The table below lists the minimum direct gap, effective hole mass, lattice parameter b and mean nearest-neighbour distance of 7 crystals of space group Pnma, as calculated with rev-vdW-DF2 in Quantum ESPRESSO 7.5.

<table>
<tr><th>crystal</th><th>minimum direct gap (eV)</th><th>hole mass (mₑ)</th><th>b (Å)</th><th>mean nearest-neighbour distance (Å)</th></tr>
<tr><td>SnCl2</td><td>3.304</td><td>1.42</td><td>4.3971</td><td>2.74</td></tr>
<tr><td>SnS</td><td>0.950</td><td>0.29</td><td>4.0171</td><td>2.65</td></tr>
<tr><td>Y2Se3</td><td>0.363</td><td>0.47</td><td>4.0056</td><td>2.89</td></tr>
<tr><td>BiSCl</td><td>1.826</td><td>0.76</td><td>4.0027</td><td>2.74</td></tr>
<tr><td>Sn2S3</td><td>0.544</td><td>0.72</td><td>3.8126</td><td>2.58</td></tr>
<tr><td>MoO3</td><td>2.639</td><td>1.65</td><td>3.6987</td><td>1.77</td></tr>
<tr><td>P2S3</td><td>0.879</td><td>0.64</td><td>3.3775</td><td>2.17</td></tr>
</table>

At the upper end of the range, SnCl2 reaches a lattice parameter b of 4.3971 Å. At the lower end stands P2S3, with 3.3775 Å. Where the lattice parameter b is larger, the mean nearest-neighbour distance is usually larger too.

This does not hold for SnCl2 and Y2Se3. The lattice parameter b is 4.3971 Å for SnCl2 and 4.0056 Å for Y2Se3, while the mean nearest-neighbour distance is 2.74 Å and 2.89 Å, so the mean nearest-neighbour distance of SnCl2 is smaller. The 3 crystals that contain tin have a mean lattice parameter b of 4.0756 Å, compared with 3.7711 Å for the others.